Calculations with PET-OMat-S in UPET 0.3.1 supplied the mean nearest-neighbour distance and surface energy shown for the 11 films with (111) faces in this table.

```
crystal	crystal structure	film	mean nearest-neighbour distance (Å)	surface energy (J/m²)
MnPt3(111)	Cu3Au type	6.7 Å	2.736	1.61
Nb3Sn(111)	Cu3Au type	4.8 Å	2.791	1.51
Pd(111)	fcc	13.7 Å	2.782	1.27
Ti2Ni(111)	antifluorite	16.7 Å	2.508	1.26
Fe(111)	fcc	11.8 Å	2.444	2.49
Mg2Ge(111)	antifluorite	14.7 Å	2.751	0.56
Cr(111)	bcc	4.9 Å	2.250	3.43
Ta(111)	bcc	10.4 Å	2.739	2.55
Co3Ag(111)	Cu3Au type	8.5 Å	2.470	1.38
Ba2Si(111)	antifluorite	18.5 Å	3.489	0.27
Ni3Cu(111)	Cu3Au type	10.1 Å	2.470	1.91
```

On the whole, the mean nearest-neighbour distance runs against the surface energy. Where the surface energy is higher, the mean nearest-neighbour distance is usually smaller. Among the crystals that break the pattern are Ta(111) and Co3Ag(111), where a higher surface energy for Ta(111) (2.55 J/m² against 1.38 J/m²) goes with a larger mean nearest-neighbour distance (2.739 Å against 2.470 Å). No crystal here exceeds Ba2Si(111) in mean nearest-neighbour distance, and none falls below Cr(111), whose value of 2.250 Å compares with 3.489 Å for Ba2Si(111).